Volume per atom and effective electron mass of crystals that contain carbon from calculation

We calculated the volume per atom and effective electron mass of 10 crystals that contain carbon with SCAN in GPAW 26.7.0, and the table collects the results.

```
crystal            volume per atom (Å³)  electron mass (mₑ)
KCNO (R3m)                       19.329                 0.7
GeC3O8 (C2)                       8.746                 0.9
KAsCO (R3m)                      26.918                 0.7
GeC (zinc blende)                11.979                 0.3
GeSiC2 (R3m)                     11.611                 0.3
SnC (zinc blende)                15.996                 0.1
CO2 (P4_12_12)                    7.455                 0.9
GeC (P6_3mc)                     11.958                 0.3
CaC2 (I4/mmm)                    15.847                 0.4
SiC (zinc blende)                10.367                 0.3
```

In this table, the volume per atom and the effective electron mass show no clear relation. Replacing one element by the next one down its group raises the volume per atom each time: SiC 10.367 Å³, GeC (zinc blende) 11.979 Å³, SnC 15.996 Å³. The largest volume per atom belongs to KAsCO, at 26.918 Å³. The smallest belongs to CO2, at 7.455 Å³.